**Computed density of states near the Fermi level, bulk modulus and Young's modulus for crystals that contain tellurium**

The table that follows reports the density of states near the Fermi level, bulk modulus and Young's modulus of 8 crystals that contain tellurium, each calculated with PBEsol in VASP 6.6.1.

```
crystal      structure  DOS within 0.2 eV of the Fermi level (states/eV per atom)  bulk modulus (GPa)  Young's modulus (GPa)
CoTe2             Pnnm                                                        0.9              101.75                  128.7
RhTe          wurtzite                                                        0.6               70.22                   32.9
YTe          rock salt                                                        0.6               68.99                   67.0
Ag2Te             Cmce                                                        0.1               68.33                   32.3
Mg3PtTe2Se2       Pmmm                                                        0.3               63.56                   82.0
CdPbTe2           R-3m                                                        0.1               49.96                   53.1
Cd2TeS              Cm                                                        0.2               48.67                   39.1
HfWTe8            P422                                                        0.3               40.17                   56.1
```

Crystals with a higher bulk modulus tend to have a higher density of states near the Fermi level as well. Compare Ag2Te with HfWTe8. The bulk modulus is higher for Ag2Te (68.33 GPa against 40.17 GPa), but the density of states near the Fermi level of Ag2Te is lower (0.1 states/eV per atom against 0.3 states/eV per atom). The bulk modulus of YTe (68.99 GPa) is close to that of Ag2Te (68.33 GPa), whereas their density of states near the Fermi level is clearly different (0.6 states/eV per atom and 0.1 states/eV per atom).